For 9 crystals that contain tantalum, the formation energy and mean nearest-neighbour distance below were calculated with r2SCAN using VASP. Unlike the other columns, the mean atomic mass comes from the formula alone. Calculations of this kind do not show whether all of these crystals can be made. Some exist only on paper.

| crystal | structure | formation energy (eV/atom) | mean atomic mass (u) | mean nearest-neighbour distance (Å) |
|---|---|---|---|---|
| TaNb4W2Mo3 | Amm2 | -0.0656 | 120.81 | 2.74 |
| Ta3WC2 | P-3m1 | -0.5544 | 125.12 | 2.17 |
| Ta3Nb3Si4 | Amm2 | -0.6372 | 93.39 | 2.53 |
| TaNb2Cr3N6 | P31m | -0.7500 | 50.57 | 1.94 |
| TiTa2Nb2MoN6 | P-6 | -1.3011 | 64.63 | 2.07 |
| LiTa2O5 | Pnma | -2.7638 | 56.10 | 1.91 |
| Sr2TaInO6 | P4/mmm | -2.9078 | 56.70 | 2.15 |
| Sr3Ta2O8 | R-3m | -3.2399 | 57.90 | 1.99 |
| ScTaO4 | P2_1/c | -3.4849 | 48.32 | 1.99 |

Crystals with a larger mean nearest-neighbour distance mostly have a higher mean atomic mass. Against this, ScTaO4 has a larger mean nearest-neighbour distance than LiTa2O5 (1.99 Å against 1.91 Å) but a lower mean atomic mass (48.32 u against 56.10 u). For Ta3WC2 the mean nearest-neighbour distance is 2.17 Å and the mean atomic mass is 125.12 u. For Sr2TaInO6 they are 2.15 Å and 56.70 u, so only the mean atomic mass differs clearly. Of these crystals, TaNb4W2Mo3 has the largest mean nearest-neighbour distance, at 2.74 Å, and LiTa2O5 the smallest mean nearest-neighbour distance, at 1.91 Å.